Here is what I got for 13 films that contain oxygen. The table lists their minimum direct gap and mean nearest-neighbour distance, all calculated with PBEsol in the unnamed plane-wave code.

```
crystal           crystal structure                    film  minimum direct gap (eV)  mean nearest-neighbour distance (Å)
NbAlO4(010)                    Pbcn                   5.6 Å                    4.016                                1.799
KSrCO3F(11-20)                P-6m2                  10.5 Å                    3.762                                1.819
ZrO2(100)                  P4_2/nmc                   3.6 Å                    3.632                                1.981
HfTiO4(010)                      Pc                   4.9 Å                    3.419                                1.899
NaAlO2(11-20)                  R-3m                   8.6 Å                    3.095                                1.964
ThTi2O6(010)                   C2/m                   5.7 Å                    2.938                                1.887
Li2O(010)                      Pnma                   4.6 Å                    2.493                                1.818
Zr5Ti5S2O18(100)                  –  10 Å, S at the surface                    2.353                                1.957
Sr2GaSbO6(100)                 I4/m                   5.5 Å                    2.127                                1.994
Mg2ZnCdO4(11-20)               P3m1                   8.3 Å                    1.606                                1.956
MgO(110)                  rock salt                   4.5 Å                    1.315                                2.059
In2O3(11-20)                   R-3c                   8.3 Å                    0.724                                2.094
InAgO2(11-20)                  R-3m                   6.6 Å                    0.553                                2.057
```

- As a rough trend, the entries with a larger mean nearest-neighbour distance have a smaller minimum direct gap.
- One case that doesn't fit is ZrO2(100) compared with Li2O(010). The mean nearest-neighbour distance of ZrO2(100) is 1.981 Å and that of Li2O(010) is 1.818 Å, but the minimum direct gap of ZrO2(100) (3.632 eV) is larger than the 2.493 eV of Li2O(010).
- I find almost equal mean nearest-neighbour distance values for NaAlO2(11-20) and Mg2ZnCdO4(11-20), 1.964 Å and 1.956 Å, but a clear gap in the minimum direct gap, 3.095 eV against 1.606 eV.